Computed maximum atomic spin moment and work function of selected films with (11-20) faces

The table below gives the maximum atomic spin moment and work function of 8 films with (11-20) faces. All values were calculated with PBE in CP2K 2026.2. Structural relaxation was done beforehand, with PBEsol.

| crystal | crystal structure | film | max. spin moment of an atom (μB) | work function (eV) |
|---|---|---|---|---|
| CrCuS2(11-20) | R3m | 5.2 Å | 3.415 | 4.820 |
| SrMn2As2(11-20) | P-3m1 | 4.0 Å | 3.532 | 3.385 |
| NaCrSe2(11-20) | R-3m | 5.6 Å | 3.656 | 4.029 |
| TiCrSb2(11-20) | P-3m1 | 6.1 Å | 3.797 | 4.183 |
| CrSb(11-20) | NiAs type | 7.9 Å | 3.830 | 4.395 |
| MnSb(11-20) | NiAs type | 6.0 Å | 3.994 | 4.156 |
| CrSe(11-20) | NiAs type | 5.5 Å | 4.029 | 4.124 |
| CrTe(11-20) | NiAs type | 8.1 Å | 4.399 | 4.162 |

The largest maximum atomic spin moment in the table belongs to CrTe(11-20), at 4.399 μB. The smallest belongs to CrCuS2(11-20), at 3.415 μB. For this set of crystals, the work function and the maximum atomic spin moment appear to vary independently of each other.